**Computed change in volume per atom and distance to the site's neighbours of point defects in crystals that contain cadmium**

The table lists change in volume per atom and distance to the site's neighbours for 10 point defects in crystals that contain cadmium. All values were calculated with WC in SIESTA.

```
crystal     crystal structure                      defect  change in volume (%)  mean distance to neighbours (Å)
ZnCdO2                    R3m   F-doped, cell of 28 atoms                  0.80                             2.26
ZnCdC2O6                  R-3                    12.5% Ga                  2.46                             1.80
Li2CdAu               Heusler                    12.5% Hg                  0.65                             2.75
Li2ZnCdP2               P-4m2                    12.5% Pb                  8.69                             2.70
Zn4Cd2SeS5               P3m1  Cu-doped, cell of 36 atoms                 -2.03                             2.35
HgCdTe2                   R3m                      25% In                  2.07                             2.89
Li6Tl5Cd                 P3m1                    16.7% Al                  1.11                             3.00
CdHg4S5                  Imm2                      10% As                  0.71                             2.57
Cd5Te4S                   R3m  As-doped, cell of 30 atoms                 -1.58                             2.57
Cd2HgTe3                 P3m1                      25% Ga                 -0.50                             2.76
```

Change in volume per atom does not follow distance to the site's neighbours in any clear way here. The 4 crystals that contain zinc have a mean distance to the site's neighbours of 2.28 Å, the others one of 2.76 Å.